# Crystals of space group P2_1/c: minimum direct gap and effective electron mass

All entries are calculated values: the minimum direct gap and effective electron mass of 9 crystals of space group P2_1/c, computed with GLLB-SC using GPAW. Prior to these calculations, all structures were relaxed with PBEsol.

```json
[
  {"crystal": "RuSbS", "minimum direct gap (eV)": 1.5, "electron mass (mₑ)": 1.6},
  {"crystal": "ZrO2", "minimum direct gap (eV)": 6.7, "electron mass (mₑ)": 1.6},
  {"crystal": "HfO2", "minimum direct gap (eV)": 7.1, "electron mass (mₑ)": 1.4},
  {"crystal": "Pb2P2O7", "minimum direct gap (eV)": 6.5, "electron mass (mₑ)": 0.9},
  {"crystal": "CsGaSe3", "minimum direct gap (eV)": 3.2, "electron mass (mₑ)": 0.7},
  {"crystal": "LiBO2", "minimum direct gap (eV)": 9.6, "electron mass (mₑ)": 0.7},
  {"crystal": "Zn3P2O8", "minimum direct gap (eV)": 6.5, "electron mass (mₑ)": 0.5},
  {"crystal": "YScGa2O6", "minimum direct gap (eV)": 4.6, "electron mass (mₑ)": 0.5},
  {"crystal": "SrGa2As2", "minimum direct gap (eV)": 2.1, "electron mass (mₑ)": 0.4}
]
```

Averaged over the 3 crystals that contain gallium, the effective electron mass is 0.5 mₑ. For the remaining crystals the mean is 1.1 mₑ. Minimum direct gap and effective electron mass do not appear to be related in any clear way here.